The table below lists the mean nearest-neighbour distance and maximum zone-centre phonon frequency without LO shift of 18 crystals of three elements, as calculated with PBEsol+D3 in GPAW. The mean atomic mass follows from the formula of each crystal and is not among the calculated results.

```
crystal          structure  mean atomic mass (u)  mean nearest-neighbour distance (Å)  max. phonon at Γ, no LO shift (cm⁻¹)
Cd2SeS               P-6m2                  84.0                                 2.73                                   223
In2BiAs              P-4m2                 128.4                                 2.71                                   199
CsZnCl3   cubic perovskite                  60.9                                 2.67                                   209
NaBeSb            P6_3/mmc                  51.3                                 2.67                                   540
GaAlSb2              P-4m2                  85.1                                 2.64                                   331
GaInSe2                R3m                  85.6                                 2.54                                   275
AlSbAs2              P-4m2                  74.6                                 2.53                                   327
Zn3Te2Se             I-4m2                  88.4                                 2.52                                   213
Ga2TeSe                R3m                  86.5                                 2.49                                   300
GaIn2P3              I-4m2                  65.4                                 2.45                                   355
GaAlAs2              P-4m2                  61.6                                 2.45                                   373
GaInS2                 R3m                  62.2                                 2.42                                   336
Ga2SeS               P-6m2                  62.6                                 2.39                                   356
Ga2AsP                P3m1                  61.3                                 2.39                                   365
Al3AsP2               P3m1                  36.3                                 2.37                                   442
GaAlP2               P-4m2                  39.7                                 2.36                                   442
BaSnO3    cubic perovskite                  60.8                                 2.23                                   623
GaBP2                 P3m1                  35.6                                 2.07                                   713
```

Crystals with a higher mean atomic mass mostly have a lower maximum zone-centre phonon frequency without LO shift. The tendency has exceptions. One is GaAlSb2, which has a higher mean atomic mass than CsZnCl3 (85.1 u against 60.9 u) but a maximum zone-centre phonon frequency without LO shift of 331 cm⁻¹, higher than the 209 cm⁻¹ of CsZnCl3.

If we separate the 5 crystals that contain phosphorus from the rest, we find a mean maximum zone-centre phonon frequency without LO shift of 463 cm⁻¹ for them and of 331 cm⁻¹ for the others. The highest maximum zone-centre phonon frequency without LO shift in the table belongs to GaBP2, at 713 cm⁻¹, and the lowest to In2BiAs, at 199 cm⁻¹. Compare Al3AsP2 and GaBP2. Their mean atomic mass is almost equal, at 36.3 u and 35.6 u, whereas the maximum zone-centre phonon frequency without LO shift is 442 cm⁻¹ for the one and 713 cm⁻¹ for the other.